## Calculated defect formation energy and maximum gap near the Fermi level of strontium vacancies

Calculations with r2SCAN in GPAW gave the defect formation energy and maximum gap near the Fermi level of the 14 strontium vacancies shown below.

| crystal | crystal structure | defect | defect formation energy (eV) | max. gap near the Fermi level (eV) |
|---|---|---|---|---|
| SrCaSi | Pnma | Sr vacancy, cell of 23 atoms | 2.9 | 0.696 |
| Sr2Si | Pnma | Sr vacancy (3-fold site), cell of 23 atoms | 2.6 | 0.816 |
| SrCaAsI | Pmm2 | Sr vacancy, cell of 31 atoms | 3.3 | 0.910 |
| SrHfFe2O6 | R3 | Sr vacancy, cell of 39 atoms | 7.9 | 0.916 |
| Ba3Sr5Ti8O24 | P4/mmm | Sr vacancy (site 4 of 4), cell of 39 atoms | 9.7 | 2.324 |
| BaSr2Ti3O9 | P-3m1 | Sr vacancy, cell of 29 atoms | 9.8 | 2.366 |
| BaSr7Ti8O24 | Pm-3m | Sr vacancy (site 3 of 3), cell of 39 atoms | 9.6 | 2.398 |
| SrTiO3 | cubic perovskite | Sr vacancy, cell of 39 atoms | 9.6 | 2.413 |
| Sr2SnS4 | Ama2 | Sr vacancy (8-fold site), cell of 27 atoms | 7.9 | 2.783 |
| SrSiO3 | cubic perovskite | Sr vacancy, cell of 39 atoms | 9.0 | 3.776 |
| CsSrCl3 | Cmcm | Sr vacancy, cell of 29 atoms | 10.5 | 4.550 |
| Sr2TaInO6 | C2/m | Sr vacancy, cell of 29 atoms | 9.8 | 4.669 |
| SrCl2 | fluorite | Sr vacancy, cell of 23 atoms | 11.1 | 5.798 |
| Sr3P2O8 | R-3m | Sr vacancy (6-fold site), cell of 51 atoms | 11.5 | 6.385 |

Crystals with a higher defect formation energy tend to have a larger maximum gap near the Fermi level as well. The Sr vacancy in Ba3Sr5Ti8O24 and the Sr vacancy in Sr2SnS4 depart from this. The Sr vacancy in Ba3Sr5Ti8O24 has the higher defect formation energy (9.7 eV against 7.9 eV), yet its maximum gap near the Fermi level is smaller (2.324 eV against 2.783 eV). The 3 crystals that contain silicon have a mean defect formation energy of 4.8 eV, against 9.2 eV for the others. At the two ends of the range in defect formation energy stand the Sr vacancy in Sr3P2O8, with 11.5 eV, and the Sr vacancy in Sr2Si, with 2.6 eV. The defects carry no charge. Atoms removed or added are exchanged with the pure elements.